Calculated degree of spin polarisation near the Fermi level, maximum atomic spin moment and mean nearest-neighbour distance for crystals of the CsCl type

Listed here are 14 crystals of the CsCl type together with their degree of spin polarisation near the Fermi level, maximum atomic spin moment and mean nearest-neighbour distance. The values come from WC calculations run in GPAW.

```
crystal  degree of spin polarisation (%)  max. spin moment of an atom (μB)  mean nearest-neighbour distance (Å)
TiCu                                1.53                              0.48                                2.638
FeRu                               21.35                              2.36                                2.534
CoPb                               22.54                              0.95                                2.812
MgMn                               24.81                              2.92                                2.726
VPt                                43.94                              1.51                                2.676
CoGe                               45.50                              0.70                                2.505
MnFe                               50.44                              1.67                                2.412
FeCo                               61.43                              2.70                                2.435
CoSn                               62.59                              0.62                                2.694
MnRu                               66.08                              2.85                                2.564
CoAg                               72.99                              1.65                                2.614
FeRh                               75.39                              3.08                                2.580
FePt                               80.43                              2.93                                2.620
FePd                               82.83                              2.99                                2.609
```

The mean nearest-neighbour distance is largest for CoPb and smallest for MnFe, with values of 2.812 Å and 2.412 Å. No clear trend links the mean nearest-neighbour distance to the maximum atomic spin moment in the data shown. The crystals CoAg and FePd have nearly the same mean nearest-neighbour distance (2.614 Å and 2.609 Å), but clearly different values of the maximum atomic spin moment: 1.65 μB and 2.99 μB.